## Crystals of three elements and their calculated densities of states near the Fermi level

The table below lists the densities of states near the Fermi level of 17 crystals of three elements, which we calculate with WC in GPAW. Before these calculations, the crystal structures are relaxed with PBEsol. Unlike the other values, the mean atomic mass follows from the formula and requires no calculation.

| crystal | structure | DOS within 0.2 eV of the Fermi level (states/eV per atom) | mean atomic mass (u) |
|---|---|---|---|
| MoSiGe | I4mm | 0.127 | 65.6 |
| SrAl2Si2 | P-3m1 | 0.143 | 39.6 |
| AgW2O6 | Fm-3m | 0.156 | 63.5 |
| Cu3Ag3Sn2 | Pm | 0.253 | 94.0 |
| Ni3PdSi4 | Pm | 0.260 | 49.4 |
| GeTeS4 | Cmmm | 0.336 | 54.7 |
| GaIn3Se4 | Cmmm | 0.383 | 91.3 |
| TiTa2N3 | I4/mmm | 0.427 | 75.3 |
| TiNb2N3 | I4/mmm | 0.466 | 45.9 |
| Ir4SiGe | P-6m2 | 0.485 | 144.9 |
| LiFeP | P4/nmm | 0.507 | 31.3 |
| BeReN2 | P6_3/mmc | 0.509 | 55.8 |
| LuVO3 | cubic perovskite | 0.532 | 54.8 |
| TiV2N3 | I4/mmm | 0.709 | 32.0 |
| BaMn2Bi2 | I4/mmm | 0.938 | 133.0 |
| TaRhRu2 | P4/mmm | 0.957 | 121.5 |
| CeTl3F6 | Fm-3m | 0.991 | 86.7 |

We find no clear connection between the density of states near the Fermi level and the mean atomic mass of these crystals.